Films that contain titanium, calculated surface energy and mean nearest-neighbour distance

Given below: surface energy and mean nearest-neighbour distance of 8 films that contain titanium. All values were calculated with SevenNet-0, using SevenNet.

| crystal | crystal structure | film | surface energy (J/m²) | mean nearest-neighbour distance (Å) |
|---|---|---|---|---|
| ZrTiCN(110) | P4/mmm | 4.5 Å | 1.26 | 2.08 |
| TiRhAs(110) | half-Heusler | 4.1 Å | 1.23 | 2.38 |
| Mg2Ti3O8(100) | C2/m | 14.6 Å | 0.75 | 1.94 |
| TiSe(11-20) | NiAs type | 6.7 Å | 0.56 | 2.51 |
| TiO2(100) | P4_2/mnm | 11.5 Å | 0.59 | 1.88 |
| TiNiGe2(100) | Pmn2_1 | 5.8 Å | 1.08 | 2.47 |
| Ti3TaAl6Ni2(100) | P2/m | 6.7 Å | 1.45 | 2.55 |
| Ti2CoNi2Si4(11-20) | P3m1 | 5.8 Å | 1.47 | 2.32 |

In this table, surface energy and mean nearest-neighbour distance show no clear relation.